PET-OMat-S+D3(BJ) calculations in UPET supplied the change in volume per atom and distance to the site's neighbours of the 16 point defects in crystals that contain silicon in the following table.

| crystal | crystal structure | defect | change in volume (%) | mean distance to neighbours (Å) |
|---|---|---|---|---|
| BeSiN2 | Pna2_1 | Se-doped, cell of 64 atoms | 2.288 | 2.12 |
| Hg2SiO4 | Fddd | Sb-doped, cell of 28 atoms | 3.704 | 1.92 |
| SiS2 | P2_1/c | Sn-doped, cell of 36 atoms | 2.414 | 2.41 |
| Mg8SiGe3 | Pm-3m | Bi-doped, cell of 24 atoms | 3.846 | 2.93 |
| SiO2 | I4/mcm | B-doped, cell of 24 atoms | -2.249 | 1.51 |
| Si3GeO8 | Immm | Al-doped, cell of 48 atoms | 0.052 | 1.87 |
| SiGe2SnO8 | C2/m | 4.17% Cl | 4.181 | 2.29 |
| SiSe2 | P2_1/c | 6.25% Cl | 1.993 | 2.60 |
| CaSiO3 | cubic perovskite | S-doped, cell of 40 atoms | 4.505 | 2.10 |
| Si4SnC5 | I-4m2 | As-doped, cell of 50 atoms | 2.695 | 2.23 |
| MgSiP2 | I-42d | 25% In | 5.917 | 2.52 |
| Si2GeO6 | C2 | Ga-doped, cell of 36 atoms | 0.762 | 1.83 |
| Mg2SiSnO6 | R3 | Ge-doped, cell of 70 atoms | 0.858 | 1.92 |
| ZnSiN2 | R3m | Ga-doped, +0.8% biaxial strain in the (0001) plane, cell of 28 atoms | -0.426 | 1.93 |
| SiGe3N4O2 | P1 | S-doped, cell of 30 atoms | 2.744 | 2.24 |
| Sr2SiCN4 | C2/m | Ga-doped, cell of 32 atoms | 0.152 | 1.74 |

Bi-doped Mg8SiGe3 shows the largest distance to the site's neighbours in the table (2.93 Å), B-doped SiO2 the smallest (1.51 Å). The change in volume per atom and the distance to the site's neighbours broadly go together: crystals whose change in volume per atom is larger mostly have a larger distance to the site's neighbours. The tendency fails for S-doped CaSiO3 relative to SiSe2 with 6.25% Cl: the change in volume per atom is larger for S-doped CaSiO3 (4.505 %, as against 1.993 %), whereas the distance to the site's neighbours is smaller (2.10 Å, as against 2.60 Å).